The values in this table come from LAK calculations in VASP and cover the minimum direct gap, mean nearest-neighbour distance and density of 10 crystals that contain oxygen. Unlike the other columns, the mean atomic mass requires no calculation beyond the formula.

```
crystal                    minimum direct gap (eV)  mean nearest-neighbour distance (Å)  density (g/cm³)  mean atomic mass (u)
TaIrO4 (P2_1/c)                               0.89                                1.992             10.3                 72.86
LaHfNO2 (Pmma)                                1.80                                2.167              8.4                 72.68
TiSnPb2O6 (P4/mmm)                            2.39                                2.156              8.5                 67.70
SrTiBi2O6 (R32)                               0.99                                2.077              6.4                 64.94
TaNbIn2O8 (P2)                                4.01                                1.978              7.0                 52.62
CaZrO3 (cubic perovskite)                     4.38                                2.241              4.2                 35.86
HfTiSi2O8 (Immm)                              1.92                                1.837              5.8                 34.21
Sc2O3 (P6/mmm)                                2.32                                2.140              3.0                 27.58
TiO2 (I4_1/amd)                               2.98                                1.950              3.8                 26.62
ScAl2GaO6 (P-3m1)                             4.30                                1.910              4.3                 26.46
```

Sc2O3 marks the lower end of the density values with 3.0 g/cm³, and TaIrO4 the upper end with 10.3 g/cm³. A higher mean atomic mass tends to go with a higher density in this table. Counter to this tendency, the density of Sc2O3 (3.0 g/cm³) is lower than that of ScAl2GaO6 (4.3 g/cm³), even though the mean atomic mass of Sc2O3 is higher (27.58 u vs 26.46 u). The heavier atoms of Sc2O3 would on their own raise the density, but the volume per atom of Sc2O3, 15.15 Å³, exceeds that of ScAl2GaO6, 10.11 Å³, by enough to make Sc2O3 the less dense crystal.